# Calculated density and volume per atom of crystals of four elements

For this report I calculated the density and volume per atom of 11 crystals of four elements with PBEsol, using the unnamed code, and the results are collected in the table. The column with the mean atomic mass only depends on the formula, so it is not a calculated result.

\begin{tabular}{lrrrr}
\hline
crystal & structure & mean atomic mass (u) & density (g/cm³) & volume per atom (Å³) \\
\hline
La4AgAu3Sb8 & P-42m & 139.28 & 9.1 & 25.3 \\
BaMgSbF & P4/nmm & 75.60 & 5.0 & 25.2 \\
LaBiS2F & P4/nmm & 86.20 & 6.8 & 21.1 \\
CsLiWO4 & I-4 & 55.38 & 4.5 & 20.3 \\
Cu2ZnSnS4 & I-4 & 54.93 & 4.7 & 19.4 \\
Sr2OsBrO3 & P4/nmm & 70.48 & 6.8 & 17.2 \\
LiMgBN2 & I-4m2 & 14.01 & 1.8 & 12.6 \\
Zn2GaInO5 & P6\_3/mmc & 43.92 & 6.2 & 11.7 \\
LiVC2O6 & R-3 & 17.79 & 3.2 & 9.1 \\
H18C8N4O5 & C2 & 7.15 & 1.4 & 8.3 \\
BH12C3N & R3m & 4.29 & 0.9 & 8.2 \\
\hline
\end{tabular}

As far as I can see, the volume per atom tends to be larger where the mean atomic mass is higher, with some exceptions. An example that breaks the pattern is LaBiS2F compared with BaMgSbF. Its mean atomic mass (86.20 u) is higher than that of BaMgSbF (75.60 u), and still its volume per atom (21.1 Å³) is smaller than the 25.2 Å³ of BaMgSbF. For the 3 crystals that contain carbon, I got a mean volume per atom of 8.5 Å³, compared with 19.1 Å³ for all other crystals in the table. I found the largest volume per atom for La4AgAu3Sb8, at 25.3 Å³, while the smallest belongs to BH12C3N, at 8.2 Å³.